This table gives calculated values, not measured ones: the minimum direct gaps of 6 crystals that contain nitrogen, obtained with HLE17 in VASP. Before these calculations, we relax all crystal structures with HSE06. The mean atomic mass column derives from the formula of each crystal, not from the calculations.

```
crystal,mean atomic mass (u),minimum direct gap (eV)
HfPbN2 (P4/nmm),103,1.232
BN (wurtzite),12,9.414
CaHfN2 (P4/nmm),62,2.091
BaHfN2 (P4/nmm),86,1.681
SrZrN2 (R-3m),52,1.296
ScBN2 (P3m1),21,2.655
```

The minimum direct gap ranges from 1.232 eV for HfPbN2 to 9.414 eV for BN. Ranking the crystals by minimum direct gap and by mean atomic mass gives broadly opposite orders, with a larger minimum direct gap usually meaning a lower mean atomic mass. The tendency does not hold between CaHfN2 and SrZrN2: the minimum direct gap is 2.091 eV for CaHfN2 and 1.296 eV for SrZrN2, but the mean atomic mass is 62 u for CaHfN2 and 52 u for SrZrN2, so CaHfN2 has the higher mean atomic mass.